Lattice parameter b, volume per atom and band gap on the k-point mesh of crystals of space group C222 that contain oxygen

Calculations with PBE+U in VASP 6.6.1 give the lattice parameter b, volume per atom and band gap on the k-point mesh of the 15 crystals of space group C222 that contain oxygen listed in the table below. Zero stands for any gap under 0.1 eV.

<table>
<tr><th>crystal</th><th>b (Å)</th><th>volume per atom (Å³)</th><th>gap on the k-point mesh (eV)</th></tr>
<tr><td>Mn7Cr4CoO16</td><td>8.95</td><td>11.4</td><td>1.2</td></tr>
<tr><td>GdY3V4O16</td><td>10.22</td><td>13.9</td><td>3.0</td></tr>
<tr><td>Mn3ZnCr8O16</td><td>8.58</td><td>11.2</td><td>2.7</td></tr>
<tr><td>Mn9CuAg2O16</td><td>9.30</td><td>11.8</td><td>0.0</td></tr>
<tr><td>LiMnGe2O6</td><td>10.58</td><td>15.2</td><td>1.9</td></tr>
<tr><td>LiNiGe2O6</td><td>9.65</td><td>15.6</td><td>1.7</td></tr>
<tr><td>NaCoGe2O6</td><td>10.07</td><td>16.5</td><td>1.6</td></tr>
<tr><td>Lu3ScV4O16</td><td>9.92</td><td>12.8</td><td>2.9</td></tr>
<tr><td>BaV2O6</td><td>12.95</td><td>16.6</td><td>2.9</td></tr>
<tr><td>MnZn3Cr8O16</td><td>8.52</td><td>11.0</td><td>2.7</td></tr>
<tr><td>TlFeSi2O6</td><td>9.88</td><td>15.9</td><td>1.3</td></tr>
<tr><td>FeCuGe2O6</td><td>9.82</td><td>16.5</td><td>0.5</td></tr>
<tr><td>Mg2ZnFe9O16</td><td>8.57</td><td>11.2</td><td>1.8</td></tr>
<tr><td>Mg3Fe9O16</td><td>8.57</td><td>11.2</td><td>1.8</td></tr>
<tr><td>Mn8Cd3CoO16</td><td>8.39</td><td>12.2</td><td>1.2</td></tr>
</table>

The volume per atom tends to follow the lattice parameter b. Crystals whose lattice parameter b is larger mostly show a larger volume per atom, though not in every case. The tendency does not hold for GdY3V4O16 and FeCuGe2O6. Here the crystal with the larger lattice parameter b, GdY3V4O16 (10.22 Å against 9.82 Å), has the smaller volume per atom: 13.9 Å³ against 16.5 Å³. It is useful to split the table. The 4 crystals that contain germanium average 15.9 Å³ in volume per atom, while the others average 12.7 Å³.